Maximum gap near the Fermi level and substitution energy of gallium-doped crystals

The table below lists the maximum gap near the Fermi level and substitution energy of 12 gallium-doped crystals, all calculated with PBEsol in Quantum ESPRESSO 7.5.

```
crystal,crystal structure,defect,max. gap near the Fermi level (eV),substitution energy (eV)
Mg2Cd3Te5,R3m,"Ga-doped, cell of 30 atoms",0.738,0.9
GeSn3O8,Pmmm,"Ga-doped, cell of 24 atoms",1.001,1.4
Si2CO2,–,"Ga-doped, sheet, cell of 20 atoms",1.625,3.1
Mg3Zn2O5,R-3m,"Ga-doped, cell of 40 atoms",2.145,0.9
Sr2HfTiO6,I4/m,"Ga-doped, cell of 40 atoms",2.906,6.0
Mg2SiGeO6,R3,"Ga-doped, cell of 40 atoms",3.559,4.7
Zn2SiO4,I-42d,"Ga-doped, cell of 28 atoms",2.454,5.4
Mg3Al2O6,R3m,"Ga-doped, cell of 44 atoms",3.121,3.1
Cd2SeS,P3m1,"Ga-doped, cell of 32 atoms",0.492,0.6
SiC,wurtzite,"Ga-doped, cell of 36 atoms",2.089,2.6
Al2O3,R-3c,"Ga-doped, cell of 40 atoms",5.639,3.0
Al2AsP,R3m,"Ga-doped, cell of 28 atoms",1.268,0.4
```

Ga-doped Al2O3 has the largest maximum gap near the Fermi level in the table at 5.639 eV, while Ga-doped Cd2SeS has the smallest at 0.492 eV. On the whole, a higher substitution energy goes along with a larger maximum gap near the Fermi level in this set. One pair that goes against the trend is Ga-doped Zn2SiO4 and Ga-doped Al2O3. The substitution energy is 5.4 eV for Ga-doped Zn2SiO4 and 3.0 eV for Ga-doped Al2O3, while the maximum gap near the Fermi level is 2.454 eV and 5.639 eV, so the maximum gap near the Fermi level of Ga-doped Zn2SiO4 is smaller despite its higher substitution energy.

These are neutral defects, and the energies assume that atoms are exchanged with the pure elements.